## Crystals that contain titanium and their calculated density, formation energy and volume per atom

I used VASP 6.6.1 with rVV10 to calculate the density, formation energy and volume per atom of 14 crystals that contain titanium, and the table lists the results. The mean atomic mass in the table is not a result of the calculations but follows from the chemical formula.

<table>
<tr><th>crystal</th><th>density (g/cm³)</th><th>formation energy (eV/atom)</th><th>volume per atom (Å³)</th><th>mean atomic mass (u)</th></tr>
<tr><td>HfTiTe6 (Pm)</td><td>7.0</td><td>−0.4831</td><td>29.572</td><td>124</td></tr>
<tr><td>TiCrI6 (R3)</td><td>5.1</td><td>−0.9452</td><td>35.100</td><td>108</td></tr>
<tr><td>TiPtSe4 (P2/m)</td><td>6.8</td><td>−0.6404</td><td>22.694</td><td>93</td></tr>
<tr><td>TiWTe2S2 (P-6m2)</td><td>6.8</td><td>−0.5675</td><td>22.533</td><td>92</td></tr>
<tr><td>Ti3Hg (Pm-3n)</td><td>8.0</td><td>−0.0489</td><td>17.783</td><td>86</td></tr>
<tr><td>Ti2PdPtSi4 (Pm)</td><td>6.6</td><td>−0.3830</td><td>16.045</td><td>64</td></tr>
<tr><td>Ti2TaSi4Ge2 (C222)</td><td>6.5</td><td>−0.3140</td><td>15.262</td><td>59</td></tr>
<tr><td>Ti3WSi4 (Pm)</td><td>6.2</td><td>−0.4644</td><td>14.756</td><td>55</td></tr>
<tr><td>HfTiS6 (Pm)</td><td>4.3</td><td>−1.2260</td><td>20.075</td><td>52</td></tr>
<tr><td>Ti2MoSi4Ge2 (C222)</td><td>5.6</td><td>−0.3076</td><td>14.839</td><td>50</td></tr>
<tr><td>Ti3Co3Si2Ge (P-6)</td><td>6.2</td><td>−0.6554</td><td>13.353</td><td>50</td></tr>
<tr><td>Ti2NbSi4Ge2 (C222)</td><td>5.4</td><td>−0.3446</td><td>15.315</td><td>50</td></tr>
<tr><td>Ti4AlSnC2 (P-6m2)</td><td>5.1</td><td>−0.6891</td><td>14.691</td><td>45</td></tr>
<tr><td>TiSi2O6 (C2)</td><td>2.6</td><td>−2.9627</td><td>14.202</td><td>22</td></tr>
</table>

Crystals with a higher density mostly have a higher mean atomic mass as well. The tendency does not hold for Ti2TaSi4Ge2 and TiCrI6. The density is 6.5 g/cm³ for Ti2TaSi4Ge2 and 5.1 g/cm³ for TiCrI6, so it is higher for Ti2TaSi4Ge2, whereas the mean atomic mass of Ti2TaSi4Ge2 (59 u) is lower than that of TiCrI6 (108 u). TiCrI6 has heavier atoms than Ti2TaSi4Ge2 but is still less dense, since each atom takes up more room (35.100 Å³ against 15.262 Å³). Among these crystals, the density reaches its maximum of 8.0 g/cm³ for Ti3Hg and its minimum of 2.6 g/cm³ for TiSi2O6.